Band gap and volume per atom across crystals of space group C2/m that contain lead

This section reports the band gap and volume per atom of 6 crystals of space group C2/m that contain lead. The values were computed at the LDA level using VASP. Mean atomic masses are taken from the formula of each crystal.

| crystal | band gap (eV) | mean atomic mass (u) | volume per atom (Å³) |
|---|---|---|---|
| HfPbH6 | 0.000 | 48.97 | 8.3 |
| SiGePb2O8 | 0.168 | 53.59 | 11.0 |
| Na3Pb2 | 0.000 | 96.67 | 28.6 |
| Ge3Pb | 0.000 | 106.27 | 26.7 |
| Pb4Te2SeS | 0.313 | 149.38 | 29.3 |
| SnPb5Te6 | 0.325 | 160.03 | 32.3 |

Crystals with a larger band gap tend to have a higher mean atomic mass as well. The tendency does not hold for SiGePb2O8 and Ge3Pb. Of the two, SiGePb2O8 has the larger band gap, at 0.168 eV compared with 0.000 eV. Its mean atomic mass, however, is lower: 53.59 u compared with 106.27 u.